# Selected crystals with the rock-salt structure and their calculated density, lattice parameter a and band gap

Calculations with revPBE+D3(BJ) in CP2K 2026.2 provided the density, lattice parameter a and band gap of the 11 crystals with the rock-salt structure collected in the following table. Of the quantities listed, the mean atomic mass alone is taken from the formula and not from the calculations.

```
crystal  density (g/cm³)  mean atomic mass (u)  a (Å)  band gap (eV)
LaTe                6.80                133.25  6.385           0.00
LaAs                6.25                106.92  6.102           0.00
AlSb                5.51                 74.37  5.639           0.00
SrO                 4.93                 51.81  5.189           3.46
AlAs                4.87                 50.95  5.181           0.00
RbBr                3.24                 82.69  6.976           4.46
KI                  3.17                 83.00  7.034           4.25
CaS                 2.68                 36.07  5.631           2.54
RbH                 2.64                 43.24  6.014           3.19
LiCl                2.26                 21.20  4.997           6.97
KH                  1.50                 20.05  5.620           3.68
```

As a rule, though with some deviations, the crystals whose density is higher are those whose band gap is smaller. A counterexample is provided by RbBr and RbH. With a density of 3.24 g/cm³, RbBr exceeds the 2.64 g/cm³ of RbH in this respect, yet its band gap is larger: 4.46 eV, as opposed to 3.19 eV for RbH. SrO and AlAs have nearly the same density, 4.93 g/cm³ and 4.87 g/cm³, yet their band gaps differ clearly, at 3.46 eV and 0.00 eV.